Table of density of states near the Fermi level, maximum shift of a host atom and outward shift of the neighbours for point defects in crystals that contain tungsten

Calculations with PBE+D3(BJ) in GPAW were carried out for 12 point defects in crystals that contain tungsten, and the resulting density of states near the Fermi level, maximum shift of a host atom and outward shift of the neighbours are tabulated below.

| crystal | crystal structure | defect | DOS within 0.4 eV of the Fermi level (states/eV per atom) | max. shift of a host atom (Å) | mean outward shift of neighbours (Å) |
|---|---|---|---|---|---|
| NbWS4 | P-6m2 | W-on-Nb antisite, cell of 24 atoms | 0.284 | 0.051 | -0.03 |
| TaWS4 | P-6m2 | S vacancy (next to 3 Ta), cell of 23 atoms | 0.253 | 0.299 | 0.14 |
| Ta2WMoS8 | Pmm2 | S vacancy (next to 1 Mo and 2 Ta), cell of 23 atoms | 0.404 | 0.088 | -0.07 |
| TaNbW2S8 | Imm2 | W vacancy, cell of 23 atoms | 0.507 | 0.432 | 0.03 |
| TaNbW2Se8 | P-6m2 | W vacancy, cell of 35 atoms | 0.612 | 0.064 | 0.01 |
| NbWSe2S2 | P-6m2 | S-on-Se antisite, cell of 24 atoms | 0.386 | 0.022 | -0.02 |
| VWMo2S8 | Pmm2 | S-on-Mo antisite (site 2 of 2), cell of 24 atoms | 0.239 | 0.092 | 0.05 |
| W3MoTe8 | Pm | Te vacancy (site 8 of 8), cell of 23 atoms | 0.359 | 0.291 | 0.09 |
| TaWSe2S2 | P-6m2 | S vacancy, cell of 23 atoms | 0.456 | 0.036 | -0.03 |
| TaW3SeS7 | P3m1 | S-on-W antisite (site 1 of 3), cell of 36 atoms | 0.267 | 0.102 | 0.06 |
| TaWMo2S8 | P-6m2 | S vacancy (site 2 of 4), cell of 35 atoms | 0.226 | 0.076 | 0.01 |
| TaVW2Se8 | Pmm2 | Se vacancy (site 1 of 4), cell of 23 atoms | 0.245 | 0.546 | 0.23 |

A tendency is seen for the outward shift of the neighbours to be larger in crystals whose maximum shift of a host atom is larger. This does not hold for the S vacancy in Ta2WMoS8 and the S-on-Se antisite in NbWSe2S2. The maximum shift of a host atom of the S vacancy in Ta2WMoS8 is larger, 0.088 Å against 0.022 Å, while its outward shift of the neighbours is smaller, -0.07 Å against -0.02 Å.